The minimum direct gaps shown for these 11 crystals that contain oxygen come from PBEsol calculations run in SIESTA 5.4.2. Structural relaxation preceded these calculations and used r2SCAN. Unlike the other columns, the mean atomic mass follows directly from the formula.

```
crystal,structure,mean atomic mass (u),minimum direct gap (eV)
ZrTiO4,Pmmm,34,1.9
Nb2O5,P2/m,38,2.4
SrZrAl2O6,P4/mmm,33,2.3
Sc2O3,C2/m,28,3.9
ZrTi2Pb3O9,Pm,64,2.2
Ag3PO4,Pnma,52,0.2
SrZrAl2O6,R32,33,3.5
LaScAl2O6,P-3m1,33,3.6
ZrHfTi2O8,Cm,41,3.4
AlCuO2,R-3m,31,1.0
SrTiAl2O6,P4/mmm,29,0.9
```

In this table, the minimum direct gap and the mean atomic mass show no clear relation.